Data set of crystals that contain hafnium with elastic constant C11 and Young's modulus

Each row holds one of 13 crystals that contain hafnium, together with its elastic constant C11 and Young's modulus. The values come from PBE calculations run in CP2K.

| crystal | structure | C11 (GPa) | Young's modulus (GPa) |
|---|---|---|---|
| Cs2HfI6 | Fm-3m | 11.63 | 11 |
| Ba2HfTe4 | I4/mmm | 75.65 | 44 |
| HfSiO4 | F-43m | 126.97 | 62 |
| Ba2HfTiS6 | Fm-3m | 88.43 | 62 |
| HfC | zinc blende | 173.62 | 89 |
| HfO2 | P4_2/nmc | 355.57 | 124 |
| HfSiC2 | P-4m2 | 325.36 | 133 |
| HfRu2Ge | P4/mmm | 327.74 | 186 |
| Ba2HfNbO6 | P4/mmm | 310.80 | 239 |
| BaSrHf2O6 | I-42m | 268.92 | 246 |
| HfSiO4 | I4_1/amd | 410.62 | 278 |
| HfNbN2 | P-6m2 | 504.57 | 422 |
| HfMoN2 | P-6m2 | 511.84 | 448 |

- The highest Young's modulus in the table belongs to HfMoN2, at 448 GPa, and the lowest to Cs2HfI6, at 11 GPa.
- Sorting by elastic constant C11 brings out a trend: the Young's modulus is mostly higher where the elastic constant C11 is higher, even if not in every case.
- Against this tendency, HfO2 has a higher elastic constant C11 than BaSrHf2O6 (355.57 GPa against 268.92 GPa) but a lower Young's modulus (124 GPa against 246 GPa).